### Calculated band gaps for crystals of space group P2_12_12_1

For 6 crystals of space group P2_12_12_1, the table gives the band gaps as calculated with LAK. The calculations were run in VASP 6.6.1. The relaxation of the structures was done separately, with PBE, before these calculations. The mean atomic mass needs no calculation of this kind, since it follows from the formula of each crystal.

| crystal | band gap (eV) | mean atomic mass (u) |
|---|---|---|
| AlH3Se3 | 2.4 | 38.1 |
| TeO2 | 3.4 | 53.2 |
| AlH3O3 | 6.5 | 11.1 |
| AlH3S3 | 3.4 | 18.0 |
| PdAsBr | 0.0 | 87.1 |
| PdPBr | 0.3 | 72.4 |

The mean atomic mass and the band gap mostly move in opposite directions here: when the mean atomic mass is higher, the band gap tends to be smaller. TeO2 and AlH3Se3 go against this. The mean atomic mass of TeO2 is higher (53.2 u against 38.1 u), but its band gap is larger than that of AlH3Se3 (3.4 eV against 2.4 eV). In the series AlH3O3 6.5 eV, AlH3S3 3.4 eV, AlH3Se3 2.4 eV, only one element changes, moving down a group of the periodic table, and the band gap falls at every step.